This table brings together 11 crystals of space group R-3m and reports their elastic constant C12, mean nearest-neighbour distance and Young's modulus, which we compute with MACE-MPA-0 in MACE. Some of these crystals exist only on paper, and calculations of this kind do not show whether all of them can be made.

| crystal | C12 (GPa) | mean nearest-neighbour distance (Å) | Young's modulus (GPa) |
|---|---|---|---|
| ZrHf2Ti2N5 | 163.34 | 2.1968 | 342.60 |
| ZrMoN2 | 179.51 | 2.2365 | 188.96 |
| Li2ScTaCo4 | 98.23 | 2.4922 | 140.03 |
| InFeCo4NiSb | 136.63 | 2.5305 | 123.02 |
| Lu2BiP | 34.18 | 2.8483 | 96.67 |
| Al2Ga2CoAu | 66.71 | 2.4248 | 89.18 |
| MnCdSe2 | 44.64 | 2.7790 | 67.97 |
| Sr2HgB2O6 | 85.48 | 1.7248 | 57.14 |
| LaTlS2 | 24.35 | 3.0133 | 51.31 |
| Na5AuSb2 | 20.34 | 3.0107 | 21.23 |
| Bi | 23.70 | 3.0914 | 19.35 |

Of all entries, ZrMoN2 shows the highest elastic constant C12 (179.51 GPa), while Na5AuSb2 shows the lowest (20.34 GPa). The Young's modulus and the elastic constant C12 mostly rise together in this table. Lu2BiP and Sr2HgB2O6 run against this trend: Lu2BiP has the higher Young's modulus (96.67 GPa against 57.14 GPa), yet its elastic constant C12 is lower, 34.18 GPa against 85.48 GPa.